Results for crystals that contain lead: density of states near the Fermi level and formation energy

This table records the density of states near the Fermi level and formation energy obtained for 7 crystals that contain lead. All values were calculated with rev-vdW-DF2 in Quantum ESPRESSO 7.5.

```
crystal           DOS within 0.2 eV of the Fermi level (states/eV per atom)  formation energy (eV/atom)
CdPbSe2 (Cm)                                                            0.1                       -0.40
CdPbSbCl (P3m1)                                                         0.4                       -0.17
Si3PbC6 (R3m)                                                           0.2                        0.98
PbSe (NiAs type)                                                        0.0                       -0.52
WPbSe2S2 (P3m1)                                                         0.4                       -0.11
CdPbS2 (Cm)                                                             0.1                       -0.50
AlPbTe (R-3m)                                                           0.6                       -0.04
```

As a tendency, the density of states near the Fermi level was higher for crystals with a higher formation energy. Si3PbC6 was an exception when compared with CdPbSbCl. Its formation energy was higher, 0.98 eV/atom against -0.17 eV/atom, and yet its density of states near the Fermi level was lower, 0.2 states/eV per atom against 0.4 states/eV per atom. Of all entries, the density of states near the Fermi level of AlPbTe was highest (0.6 states/eV per atom), and that of PbSe was lowest (0.0 states/eV per atom).